# Densities of states near the Fermi level of crystals that contain lithium

The following table gives the densities of states near the Fermi level of 13 crystals that contain lithium, as calculated with MS2 in GPAW. The crystal structures had been relaxed beforehand with PBEsol. Values of the mean atomic mass were taken from the chemical formula and did not come from the calculations.

| crystal | structure | DOS within 0.2 eV of the Fermi level (states/eV per atom) | mean atomic mass (u) |
|---|---|---|---|
| Li2AgGe | F-43m | 0.262 | 49 |
| Li2PbBiP | P4mm | 0.363 | 92 |
| LiC6 | P6/mmm | 0.151 | 11 |
| Li2CuGe | F-43m | 0.252 | 38 |
| LiCu2Ge | Heusler | 0.227 | 52 |
| LiNiSO | R3m | 0.616 | 28 |
| Li2PbAsP | P4mm | 0.398 | 65 |
| LiAg2Ge | Heusler | 0.239 | 74 |
| LiCo2Ge | Heusler | 0.348 | 49 |
| LiCoAs | P4/nmm | 0.499 | 47 |
| Li2AlCuAs2 | R3m | 0.043 | 42 |
| Li2AuGe | F-43m | 0.251 | 71 |
| LiInO | P4/mmm | 0.152 | 46 |

- The density of states near the Fermi level ranged from 0.043 states/eV per atom for Li2AlCuAs2 to 0.616 states/eV per atom for LiNiSO.
- The values in the table gave no indication that the mean atomic mass depended on the density of states near the Fermi level in a systematic way.
- The density of states near the Fermi level was almost equal for Li2CuGe (0.252 states/eV per atom) and Li2AuGe (0.251 states/eV per atom), whereas the mean atomic mass was 38 u for the former and 71 u for the latter.

Whether all of these crystals could be prepared was not shown by the calculations, and several existed only in theory.